For 20 crystals of the Cu3Au type, the lattice parameter a and minimum optical phonon frequency were calculated with SevenNet-0 using SevenNet 0.13.0, and the results are collected in the table below.

```
crystal	a (Å)	min. optical phonon at Γ (cm⁻¹)
Ni3Si	3.50	130.3
MnNi3	3.56	191.3
Ni3Ge	3.57	130.3
TiCo3	3.60	149.9
TiNi3	3.61	165.9
Ni3Pt	3.65	126.5
NbCo3	3.65	119.0
Ni3Sb	3.72	106.8
Fe3Pd	3.73	-39.8
NiPt3	3.88	81.8
TiIr3	3.88	73.1
FePt3	3.88	72.1
TaIr3	3.93	67.2
Al3Mo	3.95	65.6
ZrRh3	3.98	89.9
Ag3W	4.13	97.0
ThRh3	4.14	85.5
InAg3	4.24	73.0
InCd3	4.61	13.1
ThSn3	4.76	32.2
```

In terms of minimum optical phonon frequency, MnNi3 (191.3 cm⁻¹) and Fe3Pd (-39.8 cm⁻¹) mark the two ends of the range. On balance, a larger lattice parameter a goes with a lower minimum optical phonon frequency in this set.

One departure from the trend involves ThRh3 and Fe3Pd. The lattice parameter a is 4.14 Å for ThRh3 and 3.73 Å for Fe3Pd, whereas the minimum optical phonon frequency is 85.5 cm⁻¹ and -39.8 cm⁻¹ respectively, so the minimum optical phonon frequency of ThRh3 is higher despite its larger lattice parameter a. If the table is divided according to whether the crystals contain nickel, the 7 that do have a mean minimum optical phonon frequency of 133.3 cm⁻¹ and the rest 69.1 cm⁻¹. A negative value in the table below should be read as an imaginary frequency, and it shows that the structure is not stable as it stands.